Table entries give the density, mean nearest-neighbour distance and Fermi velocity for 11 crystals that contain lithium. These values come from PBE calculations carried out in SIESTA.

| crystal | structure | density (g/cm³) | mean nearest-neighbour distance (Å) | mean Fermi velocity (×10⁵ m/s) |
|---|---|---|---|---|
| Li2MgIn | Heusler | 3.33 | 2.916 | 10.1 |
| Li2LaCd | Heusler | 4.73 | 3.116 | 2.6 |
| LiAl2Rh | Heusler | 4.89 | 2.623 | 8.1 |
| Li2LaSn | Heusler | 5.12 | 3.058 | 6.4 |
| Li2CdSn | Heusler | 5.41 | 2.902 | 9.5 |
| LiAg | R-3m | 5.82 | 2.774 | 10.3 |
| LiAlAg2 | Heusler | 6.44 | 2.755 | 12.1 |
| LiAu | NiAs type | 9.17 | 2.656 | 8.0 |
| Li2TlAu | F-43m | 9.40 | 2.877 | 10.2 |
| LiZn2Au | Heusler | 9.47 | 2.671 | 13.1 |
| LiHg | CsCl type | 9.99 | 2.819 | 12.6 |

The density ranges from 3.33 g/cm³ for Li2MgIn to 9.99 g/cm³ for LiHg. The table shows a tendency for the Fermi velocity to grow as the density grows.

The tendency does not hold for Li2LaSn and Li2MgIn. Of the two, Li2LaSn has the higher density, at 5.12 g/cm³ compared with 3.33 g/cm³. Its Fermi velocity, however, is lower: 6.4 ×10⁵ m/s compared with 10.1 ×10⁵ m/s. The mean density is 9.35 g/cm³ for the 3 crystals that contain gold. It is 5.72 g/cm³ for all other crystals in the table.